Here we have 12 crystals that contain indium. Their density and mean nearest-neighbour distance were computed with PET-MAD-S 1.6, using UPET 0.3.1. The mean atomic mass simply comes from the formula and is not an output of the calculations.

```
crystal             density (g/cm³)  mean nearest-neighbour distance (Å)  mean atomic mass (u)
InAuTeS (R3m)                  6.95                                 2.54                 117.9
InCu3 (P-3m1)                  8.69                                 2.56                  76.4
AlIn5N6 (Cm)                   6.50                                 2.06                  57.1
AlGa2InP2N2 (P2)               4.70                                 2.11                  46.4
La3Ga2InPt3 (Amm2)            10.26                                 2.84                 139.6
Sc3InO6 (Cm)                   4.66                                 2.04                  34.6
GaInSnO5 (P2/m)                6.20                                 1.95                  47.9
In2SbAs (P-6m2)                6.87                                 2.91                 106.6
InCuAu (Cmcm)                 12.15                                 2.72                 125.1
LuIn2Bi2As (P-6m2)             6.89                                 2.77                 149.6
TaInO4 (Cmcm)                  6.73                                 1.89                  60.0
In4As3P (Cm)                   5.35                                 2.60                  89.4
```

The largest mean nearest-neighbour distance in the table belongs to In2SbAs (2.91 Å), the smallest to TaInO4 (1.89 Å). The mean nearest-neighbour distance and the mean atomic mass tend to go up together: where the mean nearest-neighbour distance is larger, the mean atomic mass is mostly higher as well. Look at AlGa2InP2N2 and TaInO4 to see that the rule is not strict: AlGa2InP2N2 has a larger mean nearest-neighbour distance (2.11 Å against 1.89 Å), but a lower mean atomic mass (46.4 u against 60.0 u). InCuAu and In2SbAs form one more exception. Although In2SbAs has the larger mean nearest-neighbour distance (2.91 Å, compared with 2.72 Å for InCuAu), the mean atomic mass of In2SbAs is lower, at 106.6 u against 125.1 u.